We used VASP with AM05+U to calculate the volume per atom and band gap of 7 crystals that contain zinc, and the table summarizes what came out.

| crystal | structure | volume per atom (Å³) | band gap (eV) |
|---|---|---|---|
| ZnSnO3 | Amm2 | 16.41 | 0.80 |
| Mg2Zn2SeS3 | P3m1 | 21.41 | 2.26 |
| ZnSiO3 | Amm2 | 12.73 | 3.53 |
| Mg2ZnO3 | P-3m1 | 9.29 | 3.62 |
| ZnS | R3m | 18.91 | 2.69 |
| Zn2CdS3 | P3m1 | 20.56 | 1.77 |
| Zn2Pb2SeS3 | P3m1 | 26.10 | 0.70 |

There is a general tendency for the band gap to be smaller where the volume per atom is larger. Mg2Zn2SeS3 and ZnSnO3 run against this tendency. Although the volume per atom of Mg2Zn2SeS3 is larger, 21.41 Å³ as against 16.41 Å³, its band gap (2.26 eV) is larger than that of ZnSnO3 (0.80 eV). Across the table, the band gap ranges from 0.70 eV for Zn2Pb2SeS3 to 3.62 eV for Mg2ZnO3.